### Calculated density and band gap of crystals that contain oxygen

Calculated values of density and band gap are tabulated for 13 crystals that contain oxygen. The method is LDA and the program VASP.

```
crystal            density (g/cm³)  band gap (eV)
SiSe2O6 (P2_1/c)             4.199           4.15
LaGaO3 (R-3c)                7.480           3.96
ZrHfO4 (P2_1/c)              7.513           3.68
ZrHf2TiO8 (Amm2)             8.354           2.71
ScGa2InO6 (P-3m1)            5.976           2.28
HfTi2Pb3O9 (Pmm2)            9.068           1.90
NaTaSO2 (P4/mmm)             5.962           1.26
PbO (P4/nmm)                 9.759           0.98
Cu2SeO (P3m1)                6.509           0.00
MgCdNi4O8 (F-43m)            5.939           0.00
Hf2VWO8 (Cmmm)               8.764           0.00
CdCuSn2O4 (Pm)               6.134           0.00
Sn2CO (R-3m)                 7.775           0.00
```

Across this table, the band gap gives no clear guide to the density. Splitting the table, the 4 crystals that contain hafnium average 8.425 g/cm³ in density, while the others average 6.637 g/cm³. Of all the entries, PbO has the highest density, at 9.759 g/cm³. The lowest is that of SiSe2O6, at 4.199 g/cm³.

Band gaps calculated with LDA are usually smaller than measured ones. Volumes from LDA tend to be slightly smaller than measured ones, which makes the densities slightly too high.